The following table gives the maximum atomic spin moment and gap between filled and empty levels for 12 phosphorus-doped crystals. The values are results of HSE06@PBE calculations run in GPAW 26.7.0. Structural relaxation had been performed separately, with PBEsol, before the values reported here were computed.

| crystal | crystal structure | defect | max. spin moment of an atom (μB) | gap between filled and empty levels (eV) |
|---|---|---|---|---|
| SiO2 | P4_2/mnm | P-doped, cell of 24 atoms | 0.34 | 2.16 |
| HfSiSn2O8 | Cmmm | P-doped, cell of 24 atoms | 0.32 | 1.92 |
| KSrCO3F | P-6m2 | P-doped, cell of 42 atoms | 0.29 | 1.88 |
| Ga2CdS4 | I-4 | P-doped, cell of 35 atoms | 0.28 | 1.68 |
| Al2O3 | R-3 | P-doped, cell of 40 atoms | 0.27 | 1.95 |
| GeSnO4 | Cmmm | P-doped, cell of 24 atoms | 0.27 | 0.75 |
| Cs3AlO3 | P2_1/c | P-doped, cell of 28 atoms | 0.26 | 1.55 |
| Al2GaInO6 | Cm | P-doped, cell of 30 atoms | 0.24 | 1.12 |
| MgTa2O6 | Pmn2_1 | P-doped, cell of 36 atoms | 0.23 | 1.41 |
| Mg4Te3Se | P-4m2 | P-doped, cell of 32 atoms | 0.20 | 0.96 |
| Y2TaNbO8 | P1 | P-doped, cell of 24 atoms | 0.19 | 1.37 |
| In6TeSe3S2 | – | P-doped, sheet, cell of 36 atoms | 0.18 | 0.71 |

The crystals P-doped SiO2 and P-doped In6TeSe3S2 mark the two ends of the range in gap between filled and empty levels, with 2.16 eV and 0.71 eV, respectively. Ordering the crystals by gap between filled and empty levels shows that the maximum atomic spin moment mostly follows. Those with a larger gap between filled and empty levels usually have a larger maximum atomic spin moment. The trend does not hold for all pairs. The gap between filled and empty levels of P-doped MgTa2O6 is larger than that of P-doped GeSnO4 (1.41 eV against 0.75 eV), but its maximum atomic spin moment is smaller (0.23 μB against 0.27 μB). The 9 crystals that contain oxygen have a mean gap between filled and empty levels of 1.57 eV, compared with 1.12 eV for the remaining ones.